# Table of longitudinal speed of sound, Debye temperature, bulk modulus and volume per atom for crystals of two elements

Below are the longitudinal speed of sound, Debye temperature, bulk modulus and volume per atom of 8 crystals of two elements. All values were calculated with MACE-MPA-0+D3(BJ) using MACE 0.3.16.

```
crystal  structure  longitudinal speed of sound (km/s)  elastic Debye temperature (K)  bulk modulus (GPa)  volume per atom (Å³)
RbF      rock salt                                3.37                         219.85               25.91                  22.4
MgTe     rock salt                                4.07                         261.81               46.57                  25.4
SrS      rock salt                                5.20                         340.77               52.93                  26.8
BaO      rock salt                                4.42                         294.16               68.59                  21.3
Lu2O3         R-3c                                5.25                         402.08              164.60                  13.3
TiO2      I4_1/amd                                8.16                         560.76              181.11                  11.6
HfO2        P2_1/c                                5.58                         438.71              194.09                  11.6
HfO2        Pca2_1                                5.93                         484.22              221.68                  11.1
```

Where the volume per atom is larger, the bulk modulus tends to be lower. SrS and RbF go against this tendency. The volume per atom of SrS is larger (26.8 Å³ against 22.4 Å³), but its bulk modulus is higher (52.93 GPa against 25.91 GPa). Of the crystals in the table, 5 contain oxygen. Their mean volume per atom is 13.8 Å³, while the remaining ones average 24.9 Å³.